**Crystals with the zinc-blende structure: Fermi velocity and lattice parameter a**

The table lists the Fermi velocity and lattice parameter a of 9 crystals with the zinc-blende structure, all calculated with PBE in GPAW 26.7.0.

| crystal | mean Fermi velocity (×10⁵ m/s) | a (Å) |
|---|---|---|
| FeSi | 2.04 | 5.200 |
| CuO | 2.68 | 4.544 |
| PdO | 2.84 | 4.894 |
| FeN | 3.59 | 4.252 |
| FeS | 4.29 | 4.971 |
| GeSb | 4.36 | 6.445 |
| CuS | 4.70 | 5.233 |
| GaGe | 7.22 | 5.817 |
| PdSi | 9.53 | 5.455 |

A larger lattice parameter a usually comes with a higher Fermi velocity here, with some exceptions. FeSi breaks this: its lattice parameter a is larger than that of FeN, 5.200 Å against 4.252 Å, yet its Fermi velocity is lower, 2.04 ×10⁵ m/s against 3.59 ×10⁵ m/s. The highest Fermi velocity belongs to PdSi, at 9.53 ×10⁵ m/s, and the lowest Fermi velocity to FeSi, at 2.04 ×10⁵ m/s.